Minimum optical phonon frequency, density and maximum zone-centre phonon frequency without LO shift of crystals of three elements

The table holds the minimum optical phonon frequency, density and maximum zone-centre phonon frequency without LO shift of 11 crystals of three elements. All values are my own calculations with PET-OMat-S, run in UPET 0.3.1.

```
crystal      structure  min. optical phonon at Γ (cm⁻¹)  density (g/cm³)  max. phonon at Γ, no LO shift (cm⁻¹)
Zn2NiH4           Cmmm                           -623.8             5.59                                1886.1
VBrN              Cmmm                           -455.0             5.29                                 706.3
GeBi2S4          I-4m2                           -169.4             5.85                                 221.9
BaHfSb2         I4/mmm                            -97.5             7.19                                 157.1
Nb2GeSn           P3m1                            -31.9             7.45                                 218.9
NiPtGe              Pm                             33.0            12.57                                 293.9
CdHgS2           P-4m2                             36.6             5.90                                 263.3
Ta4Nb3C7           R3m                             63.8            11.39                                 644.9
CuPtIr    half-Heusler                            102.6            15.83                                 265.8
ZrHf3N4           C2/m                            113.8            12.03                                 503.9
TiTaC              R3m                            202.2             9.78                                 654.6
```

The minimum optical phonon frequency ranges from -623.8 cm⁻¹ for Zn2NiH4 to 202.2 cm⁻¹ for TiTaC. As a rule, a higher density goes with a higher minimum optical phonon frequency in this table. An exception I find is NiPtGe, whose density (12.57 g/cm³) is higher than that of TiTaC (9.78 g/cm³) while its minimum optical phonon frequency (33.0 cm⁻¹) is lower than that of TiTaC (202.2 cm⁻¹). I list imaginary phonon frequencies as negative numbers in the table. Where one appears, the structure is not stable in the form given here.